The table lists the surface energy, band gap, mean nearest-neighbour distance and work function of 11 films that contain yttrium, calculated with PBEsol in Quantum ESPRESSO 7.5.

\begin{tabular}{lrrrrrr}
\hline
crystal & crystal structure & film & surface energy (J/m²) & band gap (eV) & mean nearest-neighbour distance (Å) & work function (eV) \\
\hline
YS(001) & rock salt & 16.4 Å & 0.70 & 0.000 & 2.6678 & 2.45 \\
Y3Ru(010) & Pnma & 9.1 Å & 1.10 & 0.000 & 2.7499 & 2.73 \\
Y2C(11-20) & R-3m & 5.3 Å & 1.51 & 0.000 & 2.2990 & 2.97 \\
YMgTl(10-10) & P-62m & 19.4 Å & 1.28 & 0.000 & 2.9836 & 3.45 \\
YPt(010) & Pnma & 4.5 Å & 1.48 & 0.000 & 2.7458 & 3.56 \\
YSc4N5(100) & C2/m & 4.6 Å & 3.34 & 0.000 & 2.0165 & 3.81 \\
YScIn2N4(010) & Cm & 5.0 Å & 2.21 & 0.000 & 2.1262 & 4.09 \\
YSb(001) & rock salt & 12.2 Å & 0.64 & 0.000 & 3.0202 & 4.16 \\
YNi2B2C(100) & I4/mmm & 7.0 Å & 2.45 & 0.000 & 1.8225 & 4.18 \\
YCo2Ge2(100) & I4/mmm & 7.8 Å & 2.00 & 0.000 & 2.4066 & 4.32 \\
YRu2Si2(100) & I4/mmm & 8.3 Å & 2.48 & 0.000 & 2.4864 & 4.50 \\
\hline
\end{tabular}

Crystals with a larger mean nearest-neighbour distance mostly have a lower surface energy. Exceptions exist. For YMgTl(10-10), the mean nearest-neighbour distance is 2.9836 Å and the surface energy 1.28 J/m², for YS(001) they are 2.6678 Å and 0.70 J/m², so the mean nearest-neighbour distance of YMgTl(10-10) is larger while its surface energy is higher. The tendency also fails for YRu2Si2(100) and Y2C(11-20): with 2.4864 Å against 2.2990 Å, YRu2Si2(100) has a larger mean nearest-neighbour distance, while its surface energy of 2.48 J/m² is higher than Y2C(11-20)'s 1.51 J/m². The surface energy is highest for YSc4N5(100) and lowest for YSb(001), at 3.34 J/m² and 0.64 J/m².